The data set covers 7 crystals of space group I4/mmm. For each of them the formation energy, density and lattice parameter a were calculated in VASP 6.6.1 with rMS-RPBEl, and the results are listed in the table.

| crystal | formation energy (eV/atom) | density (g/cm³) | a (Å) |
|---|---|---|---|
| Ag3Pt | 0.0404 | 13.04 | 4.074 |
| PtRh3 | −0.0301 | 14.95 | 3.823 |
| Pt3W | −0.2884 | 21.31 | 3.874 |
| Pt3Mo | −0.3153 | 18.93 | 3.862 |
| Ba2SiO4 | −2.5334 | 6.02 | 3.918 |
| Sr2SiO4 | −2.6475 | 5.08 | 3.757 |
| Ca2SiO4 | −2.7513 | 3.70 | 3.618 |

The lattice parameter a ranges from 3.618 Å for Ca2SiO4 up to 4.074 Å for Ag3Pt. Looking at the formation energy and the lattice parameter a side by side, the two tend to increase together: a higher formation energy mostly comes with a larger lattice parameter a.

Set against Ba2SiO4, PtRh3 breaks the pattern: with −0.0301 eV/atom its formation energy is higher than the −2.5334 eV/atom of Ba2SiO4, but with 3.823 Å its lattice parameter a is smaller than the 3.918 Å of Ba2SiO4. In the series Ca2SiO4 3.618 Å, Sr2SiO4 3.757 Å, Ba2SiO4 3.918 Å, where only one element changes as it moves down its group, the lattice parameter a rises at every step.